# Computed shear modulus and elastic constant C12 across crystals of three elements

This table brings together the shear modulus and elastic constant C12 of 11 crystals of three elements. The numbers come from calculations with PET-OMAD-S in UPET.

<table>
<tr><th>crystal</th><th>shear modulus (GPa)</th><th>C12 (GPa)</th></tr>
<tr><td>YGa3N4 (Pm-3m)</td><td>123.21</td><td>101.3</td></tr>
<tr><td>NbVC2 (P-6)</td><td>104.74</td><td>209.3</td></tr>
<tr><td>AlW4C3 (P6_3/mmc)</td><td>99.64</td><td>151.8</td></tr>
<tr><td>MgCO3 (R-3c)</td><td>72.44</td><td>67.4</td></tr>
<tr><td>Al3CuPt (P3m1)</td><td>62.28</td><td>85.1</td></tr>
<tr><td>AlGaSe3 (R3c)</td><td>29.48</td><td>59.1</td></tr>
<tr><td>AlIn3As4 (P3m1)</td><td>26.15</td><td>42.3</td></tr>
<tr><td>ZnSnSe2 (P4/mmm)</td><td>25.67</td><td>58.3</td></tr>
<tr><td>KZn4As3 (P4/mmm)</td><td>16.72</td><td>15.2</td></tr>
<tr><td>La2Y2Si3 (P-6m2)</td><td>11.28</td><td>61.6</td></tr>
<tr><td>InAu2Bi3 (P4/mmm)</td><td>8.22</td><td>60.2</td></tr>
</table>

Crystals with a higher shear modulus mostly have a higher elastic constant C12 as well, though the trend is not strict. Not every crystal fits, though. AlIn3As4 has a shear modulus of 26.15 GPa against 11.28 GPa for La2Y2Si3, but its elastic constant C12, at 42.3 GPa, is lower than the 61.6 GPa of La2Y2Si3. Averaged over the 3 crystals that contain carbon, the elastic constant C12 is 142.8 GPa. For the others it is 60.4 GPa. The elastic constant C12 spans from 15.2 GPa for KZn4As3 up to 209.3 GPa for NbVC2.